## Computed minimum direct gap, ionisation energy and electron affinity of films with (110) faces that contain phosphorus

The table lists the minimum direct gap, ionisation energy and electron affinity of 8 films with (110) faces that contain phosphorus. I calculated all values with HSE06@PBE in GPAW. The geometries come from a prior relaxation carried out with r2SCAN.

| crystal | crystal structure | film | minimum direct gap (eV) | ionisation energy (eV) | electron affinity (eV) |
|---|---|---|---|---|---|
| CdGeP2(110) | I-42d | 6.1 Å | 1.27 | 5.8 | 4.6 |
| MgGeP2(110) | I-42d | 8.2 Å | 1.80 | 5.8 | 4.1 |
| ZnSiP2(110) | I-42d | 9.5 Å | 1.88 | 6.1 | 4.4 |
| GaP(110) | zinc blende | 9.7 Å | 2.39 | 5.8 | 4.1 |
| Al2AsP(110) | Pmn2_1 | 13.6 Å | 2.47 | 5.9 | 3.6 |
| Ga2InP3(110) | Cmc2_1 | 3.9 Å | 2.98 | 6.1 | 3.2 |
| LuPO4(110) | I4_1/amd | 7.2 Å | 6.33 | 8.8 | 2.4 |
| AlPO4(110) | C222_1 | 10.2 Å | 7.21 | 9.4 | 2.3 |

Of the crystals in the table, AlPO4(110) has the largest minimum direct gap, at 7.21 eV, and CdGeP2(110) has the smallest minimum direct gap, at 1.27 eV. The minimum direct gap and the electron affinity tend to move in opposite directions in this set. The tendency does not hold for ZnSiP2(110) and MgGeP2(110). With 1.88 eV against 1.80 eV, ZnSiP2(110) has the larger minimum direct gap, but its electron affinity, 4.4 eV, is larger than that of MgGeP2(110), 4.1 eV.